Calculated values of Poisson's ratio, Young's modulus and lattice parameter a for 7 crystals of space group P-43m are given below. All runs used PBE+D3 in CP2K.

<table>
<tr><th>crystal</th><th>Poisson's ratio</th><th>Young's modulus (GPa)</th><th>a (Å)</th></tr>
<tr><td>Cd3HgTe4</td><td>0.359</td><td>33.4</td><td>6.5598</td></tr>
<tr><td>Cd4Se3S</td><td>0.377</td><td>38.8</td><td>6.0682</td></tr>
<tr><td>Ga4Sb3P</td><td>0.235</td><td>83.8</td><td>6.0188</td></tr>
<tr><td>Cd4SeS3</td><td>0.378</td><td>41.9</td><td>5.9398</td></tr>
<tr><td>Al4SbAs3</td><td>0.253</td><td>95.3</td><td>5.8336</td></tr>
<tr><td>Ga4SbP3</td><td>0.235</td><td>108.8</td><td>5.6642</td></tr>
<tr><td>B4SbAs3</td><td>0.141</td><td>256.5</td><td>4.9180</td></tr>
</table>

At the top of the range for Young's modulus stood B4SbAs3 with 256.5 GPa, and at the bottom stood Cd3HgTe4 with 33.4 GPa. A higher Young's modulus tended to go with a smaller lattice parameter a in this table. One case ran the other way: Ga4Sb3P, with the higher Young's modulus (83.8 GPa against 41.9 GPa for Cd4SeS3), had a lattice parameter a of 6.0188 Å, larger than the 5.9398 Å of Cd4SeS3. The 3 crystals that contain cadmium had a mean Young's modulus of 38.0 GPa. The others had a mean of 136.1 GPa.